## Table of Young's modulus, formation energy, Debye temperature and volume per atom for crystals of space group Pmm2

Here we give the Young's modulus, formation energy, Debye temperature and volume per atom of 12 crystals of space group Pmm2. The values come from SevenNet-l3i5 calculations in SevenNet.

```
crystal       Young's modulus (GPa)  formation energy (eV/atom)  elastic Debye temperature (K)  volume per atom (Å³)
MnCoNi3Pd3                    180.9                      -0.040                          377.0                12.943
ZnBe2CdTeSe3                   61.6                      -0.613                          252.8                23.209
Zr2HfVN4                      280.5                      -1.513                          523.5                11.354
TiCrN2                        369.8                      -1.021                          782.5                 8.864
NiRu11                        229.3                       0.042                          373.6                13.791
TaWMo2P4                      250.3                      -0.746                          428.7                14.940
TiNbW2Si4                     148.4                      -0.315                          344.2                15.011
In3SbAsP                       54.4                      -0.194                          213.9                30.657
Co2Ni2CuPd3                   159.1                      -0.013                          346.8                12.674
AlIn5As4N2                     56.4                      -0.092                          227.1                22.394
TaNb3As2P2                    218.5                      -0.798                          413.9                17.044
Cd4Te3S                        35.0                      -0.496                          161.8                33.576
```

The Young's modulus ranges from 35.0 GPa for Cd4Te3S to 369.8 GPa for TiCrN2. Crystals with a higher Debye temperature mostly have a higher Young's modulus as well. There are exceptions. Among the departures from this tendency is MnCoNi3Pd3. Its Debye temperature of 377.0 K exceeds the 373.6 K of NiRu11, whereas its Young's modulus (180.9 GPa) is lower than the 229.3 GPa found for NiRu11.